Calculated change in volume per atom and distance to the site's neighbours of point defects in crystals that contain silicon

The table below lists the change in volume per atom and distance to the site's neighbours of 9 point defects in crystals that contain silicon, all calculated with PBEsol in GPAW 26.7.0.

```
crystal      crystal structure                                           defect  change in volume (%)  mean distance to neighbours (Å)
Cu2HgSiSe4                 I-4                        B-doped, cell of 32 atoms                 -2.55                           2.0964
SiGe2C                     R3m                                          14.3% S                  5.12                           2.2184
VSi5C6                   P-4m2                                           20% Sb                  7.69                           2.1081
Si6GeSn2C7                P3m1                                          4.76% P                  2.42                           2.2322
Ti3NbSi4                  Pmmm  16.7% Hf, +1% biaxial strain in the (001) plane                  1.10                           2.8274
Ta2W2Si5Ge3                 Pm                                           20% Al                  1.49                           2.7116
Ta2NbSi6                  C222                                         16.7% Al                  2.06                           2.8647
Mo4Si3Ge5                   Pm                                           10% As                  0.13                           2.7594
Si5Ge                     C2/m                                           10% As                  1.03                           2.4348
```

Here, change in volume per atom and distance to the site's neighbours vary without any clear connection between them. A mean distance to the site's neighbours of 2.1862 Å is found for the 3 crystals that contain carbon, compared with 2.6157 Å for the others.